Calculated values of maximum zone-centre phonon frequency without LO shift, volume per atom and formation energy for crystals that contain niobium

The table lists 17 crystals that contain niobium together with their maximum zone-centre phonon frequency without LO shift, volume per atom and formation energy, calculated with SevenNet-0 in SevenNet.

```
crystal,structure,"max. phonon at Γ, no LO shift (cm⁻¹)",volume per atom (Å³),formation energy (eV/atom)
Sr2NbSnO6,I4/m,631.69,13.833,-2.4999
Ta5NbN6,P-6,606.57,11.598,-0.9695
HfNbPb2O6,I4mm,699.76,14.237,-2.2527
ZrNb3O8,Pmm2,718.15,19.446,-2.5417
TiNbRuMo,F-43m,147.55,15.861,-0.4266
Nb2VRu3Si3,Amm2,438.09,14.659,-0.6390
HfNbCl6,Fm-3m,356.02,30.224,-1.2722
TaNbSi4,Pmma,348.05,15.050,-0.4802
TiNbCrN3,P3m1,619.07,9.878,-1.0117
KScNb2O6,Amm2,651.11,13.447,-2.5338
TiNb7,P2/m,154.44,18.119,0.0073
Li2TaNbP2F2,P-6m2,500.73,13.620,-1.2526
TiNbSi4,Amm2,342.68,14.831,-0.5632
NbCo2,cubic Laves,298.96,12.823,-0.1756
Ta2NbN3,Amm2,570.90,11.007,-1.0177
ZrNbN2,P4/nmm,468.22,11.963,-1.3480
MgNb2Se6,P4_2/mnm,246.12,25.017,-0.6655
```

With respect to the formation energy, the extremes are TiNb7 at 0.0073 eV/atom and ZrNb3O8 at −2.5417 eV/atom. The maximum zone-centre phonon frequency without LO shift and the formation energy tend to move in opposite directions across the table. Of Ta5NbN6 and HfNbCl6, it is Ta5NbN6 that has the higher maximum zone-centre phonon frequency without LO shift (606.57 cm⁻¹, against 356.02 cm⁻¹ for HfNbCl6). Its formation energy, however, is higher: −0.9695 eV/atom against −1.2722 eV/atom. Another case of this kind concerns TiNbCrN3 and ZrNbN2. Although the maximum zone-centre phonon frequency without LO shift of TiNbCrN3 (619.07 cm⁻¹) is higher than that of ZrNbN2 (468.22 cm⁻¹), the formation energy of TiNbCrN3, −1.0117 eV/atom, is higher than the −1.3480 eV/atom found for ZrNbN2. Of the crystals listed, 4 contain oxygen. Their mean formation energy is −2.4570 eV/atom, while that of the others is −0.7550 eV/atom.